Listed below are the minimum direct gap and formation energy of 7 crystals that contain nitrogen. All values were obtained from RPBE calculations in Quantum ESPRESSO.

```
crystal            minimum direct gap (eV)  formation energy (eV/atom)
YScN2 (P4/mmm)                        0.17                       -1.57
YAl2InN4 (P-42m)                      1.78                       -0.75
Al2GaInN4 (P-42m)                     1.75                       -0.58
ScInN2 (P4/mmm)                       0.65                       -0.57
Al2InBN4 (P-42m)                      1.89                       -0.49
AlGaInN3 (P3m1)                       0.73                       -0.35
B2PN (R3m)                            1.41                       -0.17
```

No clear relation between the minimum direct gap and the formation energy is apparent in this table. With -0.17 eV/atom, the formation energy of B2PN is the highest in the set. With -1.57 eV/atom, that of YScN2 is the lowest.